# Calculated shear modulus and formation energy of crystals of space group C2

The table lists the shear modulus and formation energy of 20 crystals of space group C2. All values were calculated with PET-OMat-S in UPET 0.3.1.

<table>
<tr><th>crystal</th><th>shear modulus (GPa)</th><th>formation energy (eV/atom)</th></tr>
<tr><td>CsRb3Ga4S8</td><td>6.4</td><td>-1.041</td></tr>
<tr><td>V2MnCuSe7</td><td>9.5</td><td>-0.331</td></tr>
<tr><td>Ge4Se5S3</td><td>12.0</td><td>-0.279</td></tr>
<tr><td>AlInCdTe2S2</td><td>15.6</td><td>-0.598</td></tr>
<tr><td>Zn4Hg2Te4SeS</td><td>19.3</td><td>-0.391</td></tr>
<tr><td>In2Cu2Se3S</td><td>21.6</td><td>-0.449</td></tr>
<tr><td>AlGaIn2BSb5</td><td>24.9</td><td>0.059</td></tr>
<tr><td>Ga4Ag2As2SeS3</td><td>25.0</td><td>-0.412</td></tr>
<tr><td>Zn2Ge2Sb3P</td><td>28.3</td><td>-0.037</td></tr>
<tr><td>Ag3Au2Pt</td><td>29.9</td><td>-0.046</td></tr>
<tr><td>Al7Sb4P3</td><td>35.2</td><td>-0.321</td></tr>
<tr><td>Al8Ni2PtRu</td><td>46.3</td><td>-0.511</td></tr>
<tr><td>Co6AsP</td><td>52.1</td><td>-0.183</td></tr>
<tr><td>Ni5PdC2</td><td>57.8</td><td>0.078</td></tr>
<tr><td>V3Al3BiSb2</td><td>76.1</td><td>0.051</td></tr>
<tr><td>Al3GaRu2</td><td>86.6</td><td>-0.585</td></tr>
<tr><td>HfTiSi3Ge</td><td>87.5</td><td>-0.452</td></tr>
<tr><td>TiNbSi2Ge2</td><td>98.1</td><td>-0.447</td></tr>
<tr><td>Al3Mo3SiGe2</td><td>98.3</td><td>-0.306</td></tr>
<tr><td>ZrHfMo2N4</td><td>139.2</td><td>-1.005</td></tr>
</table>

No clear trend links the formation energies to the shear moduli in these data. Among these crystals, Ni5PdC2 has the highest formation energy (0.078 eV/atom) and CsRb3Ga4S8 the lowest formation energy (-1.041 eV/atom).